## Calculated shear modulus and volume per atom for crystals that contain niobium

Take 20 crystals that contain niobium. Their shear modulus and volume per atom were worked out with PET-OMat-S in UPET 0.3.1, and that is what the table shows. The mean atomic mass is just the formula worked out, not something the calculations produce.

```json
[
  {"crystal": "Nb3Ge", "structure": "Pm-3n", "shear modulus (GPa)": 63, "mean atomic mass (u)": 88, "volume per atom (Å³)": 17.289},
  {"crystal": "NbVN2", "structure": "Pmm2", "shear modulus (GPa)": 224, "mean atomic mass (u)": 43, "volume per atom (Å³)": 9.918},
  {"crystal": "NbCrMo2C2", "structure": "P3m1", "shear modulus (GPa)": 113, "mean atomic mass (u)": 60, "volume per atom (Å³)": 12.344},
  {"crystal": "TiNbWC2", "structure": "R3m", "shear modulus (GPa)": 128, "mean atomic mass (u)": 70, "volume per atom (Å³)": 12.272},
  {"crystal": "TiNb2Al8", "structure": "C2/m", "shear modulus (GPa)": 80, "mean atomic mass (u)": 41, "volume per atom (Å³)": 16.192},
  {"crystal": "TiNbRu2O8", "structure": "Cmmm", "shear modulus (GPa)": 83, "mean atomic mass (u)": 39, "volume per atom (Å³)": 11.199},
  {"crystal": "ZrTaNbGa9", "structure": "Cm", "shear modulus (GPa)": 73, "mean atomic mass (u)": 83, "volume per atom (Å³)": 16.551},
  {"crystal": "TaNbPtRu5", "structure": "Pmm2", "shear modulus (GPa)": 127, "mean atomic mass (u)": 122, "volume per atom (Å³)": 14.948},
  {"crystal": "Hf2TiNbSi4", "structure": "Pmmm", "shear modulus (GPa)": 46, "mean atomic mass (u)": 76, "volume per atom (Å³)": 16.561},
  {"crystal": "NbAl6W", "structure": "P4/mmm", "shear modulus (GPa)": 78, "mean atomic mass (u)": 55, "volume per atom (Å³)": 15.591},
  {"crystal": "TaNbGa6", "structure": "Cmmm", "shear modulus (GPa)": 78, "mean atomic mass (u)": 87, "volume per atom (Å³)": 16.061},
  {"crystal": "Ta2NbN3", "structure": "P-3m1", "shear modulus (GPa)": 181, "mean atomic mass (u)": 83, "volume per atom (Å³)": 10.987},
  {"crystal": "NbNiWSi6", "structure": "I4mm", "shear modulus (GPa)": 80, "mean atomic mass (u)": 56, "volume per atom (Å³)": 13.668},
  {"crystal": "NbV2RuO8", "structure": "C2/m", "shear modulus (GPa)": 96, "mean atomic mass (u)": 35, "volume per atom (Å³)": 10.937},
  {"crystal": "TaNbRhRu5", "structure": "Pmm2", "shear modulus (GPa)": 114, "mean atomic mass (u)": 110, "volume per atom (Å³)": 14.802},
  {"crystal": "TaNb2W5C6", "structure": "Pm", "shear modulus (GPa)": 128, "mean atomic mass (u)": 97, "volume per atom (Å³)": 11.810},
  {"crystal": "Nb6AlPt", "structure": "Pm-3", "shear modulus (GPa)": 61, "mean atomic mass (u)": 97, "volume per atom (Å³)": 17.663},
  {"crystal": "NbMn", "structure": "Cmmm", "shear modulus (GPa)": 67, "mean atomic mass (u)": 74, "volume per atom (Å³)": 14.748},
  {"crystal": "NbAlCoNi", "structure": "Pmmm", "shear modulus (GPa)": 54, "mean atomic mass (u)": 59, "volume per atom (Å³)": 13.387},
  {"crystal": "Nb2GaCoS2", "structure": "Pm", "shear modulus (GPa)": 60, "mean atomic mass (u)": 63, "volume per atom (Å³)": 15.612}
]
```

If you sort by shear modulus, the volumes per atom tend to drop as you go, so a higher shear modulus mostly goes with a smaller volume per atom. The tendency does not hold for every pair. TiNb2Al8 has the higher shear modulus (80 GPa against 54 GPa for NbAlCoNi), yet its volume per atom of 16.192 Å³ is larger than that of NbAlCoNi, at 13.387 Å³. Comparing TiNbWC2 with NbV2RuO8 gives another case that breaks the pattern, since TiNbWC2 has the higher shear modulus, 128 GPa compared with 96 GPa, and yet its volume per atom of 12.272 Å³ is larger than the 10.937 Å³ of NbV2RuO8. For TaNbPtRu5 and TaNb2W5C6 the shear modulus barely differs (127 GPa, 128 GPa), whereas the volume per atom clearly does (14.948 Å³, 11.810 Å³). If you run down the column, NbVN2 has the highest shear modulus at 224 GPa, and Hf2TiNbSi4 has the lowest at 46 GPa.

Calculations like these can't show whether every one of these crystals can be made, and some are known only on paper.